The table below lists the work function and density of states near the Fermi level of 8 films that contain niobium, all calculated with PBE in CP2K. All structures used here had first been relaxed with PBEsol.

```
crystal         crystal structure    film  work function (eV)  DOS within 0.2 eV of the Fermi level (states/eV per atom)
TiTaNbC3(110)                I4mm   8.8 Å               3.784                                                       0.25
Ti2NbW3C6(010)               C2/m  13.8 Å               4.280                                                       0.41
TaNbN2(11-20)               P-6m2   7.4 Å               4.048                                                       0.46
TaNbW2Si8(010)               Cmm2   8.0 Å               4.386                                                       0.50
NbPSe(100)                   Immm   6.9 Å               4.912                                                       0.60
NbVN2(110)                 Cmc2_1   7.9 Å               2.750                                                       0.64
TiNbGe2(010)                 Cmmm   9.4 Å               3.872                                                       0.67
TaNb3(110)                  Fm-3m   9.3 Å               4.737                                                       1.24
```

The highest density of states near the Fermi level belongs to TaNb3(110) (1.24 states/eV per atom). The lowest density of states near the Fermi level belongs to TiTaNbC3(110) (0.25 states/eV per atom). Sorting by work function leaves the density of states near the Fermi level without a clear pattern.